## Results: distance to the site's neighbours, substitution energy and maximum atomic spin moment of vanadium-doped crystals

In the table, 10 vanadium-doped crystals are listed together with their distance to the site's neighbours, substitution energy and maximum atomic spin moment, obtained from PBEsol calculations performed in VASP.

```
crystal,crystal structure,defect,mean distance to neighbours (Å),substitution energy (eV),max. spin moment of an atom (μB)
CeZrNi4,F-43m,"V-doped, cell of 24 atoms",2.8881,0.847,2.2
Ba2ZnWO6,Fm-3m,"V-doped, cell of 40 atoms",1.8933,2.052,0.1
ScN,rock salt,"V-doped, cell of 32 atoms",2.1259,1.940,0.3
ScTaN2,P6_3/mmc,"V-doped, cell of 32 atoms",2.1511,2.889,1.7
RbKWCl6,F-43m,"V-doped, cell of 36 atoms",2.3569,-2.576,1.8
Hf2SiSnO8,I-4m2,"V-doped, cell of 24 atoms",1.9225,5.393,1.0
ZnCd3Se4,P-43m,"V-doped, cell of 32 atoms",2.4669,1.457,2.3
ZrHf3O8,Amm2,"V-doped, cell of 24 atoms",1.8522,4.272,0.9
Ba2HfTiO6,Fm-3m,"V-doped, cell of 40 atoms",1.9555,2.506,0.9
HfTi2N3,P-3m1,"V-doped, cell of 24 atoms",2.1271,1.598,0.3
```

The lowest substitution energy was calculated for V-doped RbKWCl6, -2.576 eV, whereas V-doped Hf2SiSnO8 reaches the highest substitution energy in the set, 5.393 eV. The distances to the site's neighbours roughly run against the substitution energies, with the smaller distances to the site's neighbours found mostly among the crystals of higher substitution energy. Compare V-doped ScTaN2 and V-doped Ba2ZnWO6: the substitution energy is higher for V-doped ScTaN2 (2.889 eV against 2.052 eV), whereas the distance to the site's neighbours of V-doped ScTaN2 is larger (2.1511 Å against 1.8933 Å). This does not follow the tendency. The 4 crystals that contain oxygen have a mean substitution energy of 3.556 eV, against 1.026 eV for the rest.

The defect energies are for neutral defects, with atoms exchanged with the pure elements.